### Table of Young's modulus and bulk modulus for crystals that contain sulfur

Below are 20 crystals that contain sulfur with their Young's modulus and bulk modulus. All values were calculated with PET-OMat-S using UPET 0.3.1.

```
crystal,structure,Young's modulus (GPa),bulk modulus (GPa)
Fe3CoSe2S2,Pm,156,119.67
Co2Sb2PS,Pm,171,119.44
HfS2,Pca2_1,114,98.25
Pd4Te3S5,R3,53,79.73
Zn4HgS5,R3m,76,64.20
Cu2AuAsSeS3,Cm,41,63.85
Zn2In2Se3S,P4/mmm,72,60.58
CdZnS2,R3m,63,58.61
Zn4Be2Te2Se3S,Cm,73,55.02
Mg3Sn2PbSe3S3,Cm,69,52.06
Hg2TeS,R-3m,37,51.68
MgHg5S6,Cm,45,50.54
Mg6TeS5,P3m1,45,49.60
Cd2Hg2SeS3,P3m1,44,49.19
Pb2SeS,C2/m,63,49.05
Zn3HgTe2SeS,Cm,54,45.37
Cd4TeSe2S,Amm2,39,43.38
Cd3PbSe2S2,Pm,20,42.42
Hg5TeSe2S2,R3m,39,40.86
ZnIn2SeS3,Cm,52,38.46
```

- Crystals with a higher bulk modulus tend to have a higher Young's modulus as well.
- Cu2AuAsSeS3 and Pb2SeS go against the trend. With 63.85 GPa against 49.05 GPa, Cu2AuAsSeS3 has the higher bulk modulus, yet its Young's modulus of 41 GPa is lower than the 63 GPa of Pb2SeS.
- Co2Sb2PS comes out on top for Young's modulus with 171 GPa, while Cd3PbSe2S2 sits at the bottom with 20 GPa.